## Volume per atom, formation energy and elastic constant C33 for a set of crystals that contain copper

This table summarises the volume per atom, formation energy and elastic constant C33 of 11 crystals that contain copper. The values are not measured but were calculated with MACE-MPA-0 in MACE.

```
crystal,volume per atom (Å³),formation energy (eV/atom),C33 (GPa)
CrFeNiCu (P4mm),11.5,0.153,239
TiCu2 (P6/mmm),13.6,-0.113,225
TiCu2SnO6 (R3),11.2,-1.636,208
CoCu2Pt (P4mm),12.8,-0.013,203
Al2GaCu2 (P3m1),15.0,-0.138,187
Cu2AgPt (I-4m2),14.5,-0.011,185
MnCuP (P-62m),12.6,-0.182,122
CuAu2Sn3 (P-6m2),22.4,-0.132,108
InCuAg (I4mm),17.4,0.044,102
RbVCuN2 (P-4m2),16.8,-0.264,75
CuBiO2 (P4mm),15.4,-0.879,33
```

The elastic constant C33 is highest for CrFeNiCu, at 239 GPa, and lowest for CuBiO2, at 33 GPa. In general, the volume per atom decreases as the elastic constant C33 increases, although the correspondence is not strict. CuAu2Sn3 departs from this trend. Its elastic constant C33 is higher than that of CuBiO2 (108 GPa against 33 GPa), yet its volume per atom is larger (22.4 Å³ against 15.4 Å³). The comparison of TiCu2 with MnCuP likewise departs from the trend. Here TiCu2 exhibits the higher elastic constant C33 (225 GPa versus 122 GPa), yet its volume per atom of 13.6 Å³ is larger than the 12.6 Å³ found for MnCuP.